### Screening of films that contain gallium: band gap and mean nearest-neighbour distance

Calculations with PBE+D3(BJ) in CP2K provided the band gap and mean nearest-neighbour distance of 13 films that contain gallium, which are presented in the following table.

```
crystal               crystal structure                     film  band gap (eV)  mean nearest-neighbour distance (Å)
Al2GaB3P3N3(10-10)                 P31m                    9.6 Å           1.65                                1.720
Ga2SiGeO7(010)                       Cm                   12.2 Å           1.98                                1.745
AlGaO3(10-11)                       R-3                    8.1 Å           2.59                                1.815
Al2GaN3(010)                       Imm2                   18.7 Å           2.41                                1.881
LiGaO2(110)                      P4/mmm                    4.2 Å           1.20                                1.978
GaP(110)                              –   10 Å, P at the surface           0.99                                2.343
Ga5As2P3(110)                         –  10 Å, As at the surface           0.80                                2.356
Ga2Se3(010)                          Cc                    5.8 Å           1.44                                2.377
Ga5Sb2P3(110)                         –  10 Å, Sb at the surface           0.00                                2.382
Al2GaAs2P(010)                     Imm2                    6.0 Å           0.44                                2.405
AlGa2In3As3P3(10-10)               P31m                    6.2 Å           0.94                                2.447
AlGaBiAs(11-20)                     R3m                    6.5 Å           0.00                                2.549
GaIn2Sb2P(010)                     Imm2                    6.7 Å           0.00                                2.634
```

Taking separately the 3 crystals that contain oxygen, one finds a mean band gap of 1.92 eV for them and of 0.87 eV for the rest. For most pairs of crystals in the table, the one with the larger band gap has the smaller mean nearest-neighbour distance. AlGaO3(10-11) and Al2GaB3P3N3(10-10) go against this tendency. AlGaO3(10-11) has the larger band gap of the two (2.59 eV against 1.65 eV). Yet its mean nearest-neighbour distance is larger: 1.815 Å against 1.720 Å.